## Computed effective hole mass and band gap for crystals that contain caesium

Here are the effective hole mass and band gap I calculated for 13 crystals that contain caesium, using PBE+D3(BJ) as implemented in CP2K 2026.2. The geometries come from an earlier relaxation with PBEsol, not from these calculations.

| crystal | structure | hole mass (mₑ) | band gap (eV) |
|---|---|---|---|
| Cs2Ge2I3Br3 | Cm | 0.06 | 0.5 |
| Cs3LaLu2S6 | C2/m | 0.56 | 2.2 |
| Cs3La2LuS6 | C2/m | 0.64 | 2.3 |
| Cs4Si2As3P | Cm | 0.66 | 1.1 |
| Cs2SiAsP | Ima2 | 0.66 | 1.1 |
| Cs4Si2AsP3 | Cm | 0.68 | 1.2 |
| CsGaTe2 | C2/c | 0.72 | 1.4 |
| Cs2Ag2SiGeO6 | C2 | 1.21 | 1.6 |
| Cs2SiSe3 | C2/m | 1.46 | 2.1 |
| CsTeCN | Pnma | 1.60 | 3.0 |
| Cs4MgAs2Cl12 | R-3m | 1.83 | 3.1 |
| CsKH2F4 | I422 | 2.96 | 6.6 |
| CsCNO | Pnma | 3.22 | 4.6 |

CsCNO comes out with the largest effective hole mass in the table (3.22 mₑ), and Cs2Ge2I3Br3 with the smallest effective hole mass (0.06 mₑ). The effective hole mass and the band gap broadly go together here, so that a larger effective hole mass usually comes with a larger band gap.

An example that does not follow the pattern is Cs4Si2AsP3, whose effective hole mass of 0.68 mₑ exceeds the 0.56 mₑ of Cs3LaLu2S6, while the band gap of Cs4Si2AsP3 (1.2 eV) is smaller than that of Cs3LaLu2S6 (2.2 eV). CsGaTe2 is likewise out of line when set next to Cs3La2LuS6. It has the larger effective hole mass of the two (0.72 mₑ, against 0.64 mₑ for Cs3La2LuS6), while its band gap of 1.4 eV is smaller than the 2.3 eV found for Cs3La2LuS6.